Work function and net spin moment per atom of films that contain cobalt

All 18 films that contain cobalt in the table were run with PBEsol in GPAW, and the columns give work function and net spin moment per atom.

\begin{tabular}{lrrrr}
\hline
crystal & crystal structure & film & work function (eV) & net moment per atom (μB) \\
\hline
HfCo(110) & CsCl type & 13.2 Å & 4.07 & 0.15 \\
FeCoMoB4(001) & – & 12 Å, Fe at the surface & 4.71 & 0.20 \\
AlCo(11-20) & R-3m & 9.4 Å & 4.20 & 0.37 \\
MnCoTeC(100) & Pmn2\_1 & 7.4 Å & 4.34 & 0.61 \\
Co2B(101) & – & 8 Å, B at the surface & 4.82 & 0.68 \\
ZnCo(11-20) & WC type & 5.1 Å & 4.37 & 0.71 \\
Co2Ir3(001) & – & 10 Å, Co at the surface & 4.52 & 0.82 \\
CoAg(10-10) & R-3m & 4.6 Å & 4.65 & 0.91 \\
CoF2(001) & rutile & 8.0 Å & 4.83 & 1.00 \\
FeCoB(010) & Ima2 & 10.0 Å & 3.99 & 1.01 \\
CoPt(11-20) & WC type & 8.0 Å & 5.08 & 1.17 \\
MnCoSi(010) & Pnma & 7.2 Å & 4.78 & 1.24 \\
Co3Ru(0001) & P6\_3/mmc & 4.0 Å & 5.13 & 1.27 \\
CoRh(010) & Amm2 & 3.7 Å & 4.91 & 1.34 \\
Co5Pt(001) & P2/m & 18.4 Å & 5.22 & 1.47 \\
MnCoNiPt(110) & Pmm2 & 4.3 Å & 5.02 & 1.66 \\
AlFe3Co2(110) & P4/mmm & 5.9 Å & 4.84 & 1.80 \\
FeCo(010) & Cmmm & 15.9 Å & 5.06 & 2.19 \\
\hline
\end{tabular}

Mostly, the crystals with a larger work function also show a larger net spin moment per atom. FeCoMoB4(001) goes against this: its work function is larger than that of FeCoB(010) (4.71 eV against 3.99 eV), yet its net spin moment per atom is smaller, 0.20 μB against 1.01 μB. Between Co2B(101) and AlFe3Co2(110) there is little difference in work function (4.82 eV vs. 4.84 eV), but a clear one in net spin moment per atom (0.68 μB vs. 1.80 μB). Co5Pt(001) has the largest work function here (5.22 eV), and FeCoB(010) the smallest (3.99 eV). For the 3 entries that contain platinum, the mean work function comes to 5.11 eV. The remaining crystals average 4.61 eV.